### Films that contain yttrium: calculated ionisation energy and minimum direct gap

For 16 films that contain yttrium, we calculated the ionisation energy and minimum direct gap with HSE06@PBE, using GPAW. The results are given below. All structures used here were relaxed beforehand with PBE.

| crystal | crystal structure | film | ionisation energy (eV) | minimum direct gap (eV) |
|---|---|---|---|---|
| Y2Al2SeO5(11-20) | – | 11 Å, Se at the surface | 7.64 | 3.893 |
| KYS2(11-20) | R-3m | 6.1 Å | 4.96 | 3.048 |
| YAlGaN3(100) | P2_1 | 10.2 Å | 4.58 | 2.937 |
| YAl6In2N9(11-20) | – | 10 Å, Y at the surface | 4.80 | 2.516 |
| NaYO2(11-20) | R-3m | 5.1 Å | 5.07 | 3.334 |
| Y2HfO5(001) | Cmcm | 16.3 Å | 5.60 | 4.689 |
| LiYNCl(11-20) | R3m | 3.5 Å | 4.36 | 2.855 |
| YNbO4(001) | P2/c | 10.6 Å | 8.42 | 5.589 |
| YN(110) | rock salt | 6.9 Å | 3.55 | 1.919 |
| KYF4(11-20) | – | 8 Å, K at the surface | 9.43 | 8.459 |
| YBiO3(11-20) | P3m1 | 7.5 Å | 5.25 | 3.907 |
| YZnAsO(100) | P4/nmm | 7.9 Å | 4.09 | 1.604 |
| Y2SO2(11-20) | P-3m1 | 3.8 Å | 5.83 | 3.923 |
| YInN2(100) | P4/nmm | 6.9 Å | 4.57 | 1.109 |
| YTaO4(010) | P2/c | 5.5 Å | 8.87 | 6.614 |
| YInB2N4(010) | Cm | 7.2 Å | 5.04 | 2.216 |

The largest minimum direct gap in the set belongs to KYF4(11-20), at 8.459 eV, while YInN2(100) has the smallest minimum direct gap, at 1.109 eV. Where the ionisation energy is higher, the minimum direct gap is usually larger too. Compared with YAlGaN3(100), YInB2N4(010) has a higher ionisation energy (5.04 eV against 4.58 eV) but a smaller minimum direct gap (2.216 eV against 2.937 eV), contrary to the trend. The mean minimum direct gap is 2.259 eV among the 6 crystals that contain nitrogen and 4.506 eV among the rest.